Calculations with PBEsol in the unnamed code provided the c-axis product of resistivity and mean free path, basal-plane Drude plasma energy and phonon-limited resistivity at 300 K of the 7 crystals of space group P4/mmm listed here.

| crystal | c-axis product of resistivity and mean free path (×10⁻¹⁶ Ω m²) | basal-plane Drude plasma energy (eV) | resistivity from phonons at 300 K (μΩ cm) |
|---|---|---|---|
| Al3RhIr2 | 25.6 | 4.261 | 5 |
| TaAu | 14.3 | 7.594 | 13 |
| Al3RhRu2 | 10.1 | 6.588 | 9 |
| Al3Ni2Rh | 9.9 | 5.774 | 8 |
| TaPt | 9.3 | 6.733 | 10 |
| TaIr | 6.6 | 7.694 | 14 |
| TaRh | 6.0 | 7.428 | 13 |

Crystals with a higher phonon-limited resistivity at 300 K mostly have a higher basal-plane Drude plasma energy as well. The 4 crystals that contain tantalum have a mean basal-plane Drude plasma energy of 7.362 eV. For the others, the mean is 5.541 eV.